The density and volume per atom of crystals of space group P-3m1 that contain sulfur

Calculations with PBE, run in the unnamed code, supply the density and volume per atom of the 16 crystals of space group P-3m1 that contain sulfur in the table. Unlike the other columns, the mean atomic mass needs no calculation, since the formula fixes it.

```
crystal    density (g/cm³)  mean atomic mass (u)  volume per atom (Å³)
Tl3S2                7.489                   135                 30.03
Cd7S                 7.393                   102                 22.99
Zr3S2                5.907                    68                 18.99
Sn3SeS2              5.339                    83                 25.88
MgCd5S6              5.305                    65                 20.31
ZnCd2Se2S            5.225                    80                 25.44
Sc2SnS               4.740                    60                 21.08
BiSbS4               4.652                    76                 27.30
Cd3S5                4.535                    62                 22.77
As3S2                3.806                    58                 25.21
NbNiS4               3.734                    47                 20.74
Mg5CdS6              3.209                    36                 18.39
Si3S2                2.868                    30                 17.18
MgBeS3               2.363                    26                 18.20
Ga2S5                2.136                    43                 33.29
Mg4S                 1.571                    26                 27.34
```

The table shows a tendency for the mean atomic mass to increase along with the density. Zr3S2 and ZnCd2Se2S run against this trend: Zr3S2 has the higher density (5.907 g/cm³ against 5.225 g/cm³), yet its mean atomic mass is lower, 68 u against 80 u. The volume per atom explains why ZnCd2Se2S is less dense than Zr3S2 although its atoms are heavier: 25.44 Å³ for ZnCd2Se2S, against 18.99 Å³ for Zr3S2. The density ranges from 1.571 g/cm³ for Mg4S to 7.489 g/cm³ for Tl3S2.